## Results for crystals that contain bromine: Debye temperature and elastic constant C44

The table lists Debye temperature and elastic constant C44 for 11 crystals that contain bromine. All values were calculated with PET-OMat-S in UPET.

```
crystal        structure  elastic Debye temperature (K)  C44 (GPa)
Cs2CuPbBr6         Fm-3m                         125.52       9.94
Rb2CuPbBr6         Fm-3m                         134.06       8.47
CuBr         zinc blende                         183.29      18.82
Li6VBr2Cl6         Fm-3m                         288.45      16.61
NaBr           rock salt                         212.01      10.15
Cs4NbBiBr12         R-3m                          77.85       2.30
KPb2Br5           I4/mcm                         121.27       5.41
Ba2PBr              R-3m                         183.70      14.06
K2CuPbBr6          Fm-3m                         122.53       4.85
K2ReBr6            Fm-3m                         110.20       5.70
Li5BrCl4            R-3m                         356.56      17.21
```

Where the elastic constant C44 is higher, the Debye temperature is mostly higher too. Compare CuBr with Li6VBr2Cl6. The elastic constant C44 is 18.82 GPa for CuBr and 16.61 GPa for Li6VBr2Cl6. The Debye temperature is 183.29 K for CuBr and 288.45 K for Li6VBr2Cl6, so CuBr has the lower Debye temperature despite its higher elastic constant C44. Another case is K2ReBr6 compared with K2CuPbBr6. K2ReBr6 has the higher elastic constant C44 of the two, 5.70 GPa, while K2CuPbBr6 has 4.85 GPa. However, the Debye temperature of K2ReBr6 is 110.20 K, which is lower than the value for K2CuPbBr6, 122.53 K.

Some of these crystals exist only on paper. Calculations like these cannot show whether all of them can be made.